**Crystals of space group P6_3mc: mean nearest-neighbour distance, elastic constant C13 and longitudinal speed of sound**

Calculated values of mean nearest-neighbour distance, elastic constant C13 and longitudinal speed of sound are reported here for 11 crystals of space group P6_3mc. All calculations used r2SCAN as implemented in GPAW 26.7.0.

| crystal | mean nearest-neighbour distance (Å) | C13 (GPa) | longitudinal speed of sound (km/s) |
|---|---|---|---|
| HgS | 2.5745 | 43.1 | 3.231 |
| SnC | 2.1792 | 52.5 | 6.252 |
| KSnAs | 2.9162 | 15.9 | 3.650 |
| ZnHgS2 | 2.3856 | 47.8 | 3.978 |
| NaSnSb | 3.0266 | 16.1 | 3.189 |
| ZnHgSe2 | 2.5098 | 39.3 | 3.469 |
| KSnP | 2.8276 | 16.2 | 4.143 |
| NaSnP | 2.7224 | 15.8 | 4.122 |
| HgCdTe2 | 2.8360 | 26.5 | 2.969 |
| HgZnTe2 | 2.6927 | 27.6 | 3.162 |
| KSnSb | 3.1242 | 14.2 | 3.248 |

KSnSb has the largest mean nearest-neighbour distance, at 3.1242 Å. SnC has the smallest, at 2.1792 Å. Mean nearest-neighbour distance and elastic constant C13 tend to move in opposite directions here. Crystals with a larger mean nearest-neighbour distance mostly show a lower elastic constant C13.

Compared with NaSnP, NaSnSb has a larger mean nearest-neighbour distance (3.0266 Å against 2.7224 Å) but a higher elastic constant C13 (16.1 GPa against 15.8 GPa), contrary to the tendency. Replacing one element by the next member of its group raises the mean nearest-neighbour distance at each step: KSnP 2.8276 Å, KSnAs 2.9162 Å, KSnSb 3.1242 Å.